Below are the density and volume per atom of 13 elemental crystals, all calculated with r2SCAN using VASP 6.6.1.

```
crystal       density (g/cm³)  volume per atom (Å³)
Ir (bcc)                 21.5                 14.82
Ta (P3_121)              16.2                 18.60
Yb (fcc)                  8.3                 34.63
Yb (Pm-3m)                8.2                 35.02
Bi (diamond)              7.3                 47.34
I (Pm-3m)                 5.1                 41.05
Br (I4/mmm)               4.4                 29.86
Y (Pm-3m)                 4.2                 34.88
Sr (Pm-3m)                2.6                 56.12
Cs (P-1)                  1.8                121.45
Ca (bcc)                  1.5                 43.53
K (bcc)                   0.9                 76.02
K (C2/c)                  0.8                 78.09
```

At the top of the density range is Ir with 21.5 g/cm³, and at the bottom is K (C2/c) with 0.8 g/cm³. Where the volume per atom is larger, the density is mostly lower. An exception to this is Yb (Pm-3m). Its volume per atom (35.02 Å³) is larger than that of Br (29.86 Å³), yet its density (8.2 g/cm³) is higher than the 4.4 g/cm³ of Br. Heavier atoms make Yb (Pm-3m) the denser crystal. With 173.05 u on average against 79.90 u for Br, the mass outweighs the larger volume per atom of Yb (Pm-3m), since density is mean atomic mass divided by volume per atom.